In this example, the unnamed code and HSE06 were used to calculate the elastic constant C33, volume per atom, elastic constant C44 and elastic constant C11 for 8 crystals that contain gallium, and the results are collected in the table below.

| crystal | C33 (GPa) | volume per atom (Å³) | C44 (GPa) | C11 (GPa) |
|---|---|---|---|---|
| Ga2CuAgSe4 (I-4) | 79.6 | 23.6 | 33.14 | 81.05 |
| BaMgGa3 (I-4m2) | 81.2 | 23.9 | 46.14 | 79.76 |
| Ga2SiS (I-42d) | 108.2 | 21.7 | 50.35 | 103.00 |
| Al4GaCo5 (P4/mmm) | 373.0 | 11.2 | 159.76 | 373.04 |
| NbGaN2 (P3m1) | 403.7 | 12.4 | 17.59 | 257.46 |
| GaAgO2 (R-3m) | 443.4 | 12.0 | 14.59 | 251.96 |
| AlGaAg2O4 (R-3m) | 473.9 | 11.5 | 15.74 | 277.37 |
| Al4GaN5 (R-3m) | 689.9 | 8.4 | 188.66 | 630.26 |

Among these crystals, BaMgGa3 has the largest volume per atom (23.9 Å³). The smallest value, 8.4 Å³, is found for Al4GaN5. One trend stands out: when the elastic constant C11 is higher, the volume per atom is in most cases smaller. Looking closely, NbGaN2 and GaAgO2 do not fit the pattern. The elastic constant C11 is 257.46 GPa for NbGaN2 and 251.96 GPa for GaAgO2, while the volume per atom is 12.4 Å³ for NbGaN2 and 12.0 Å³ for GaAgO2, so the volume per atom of NbGaN2 is larger.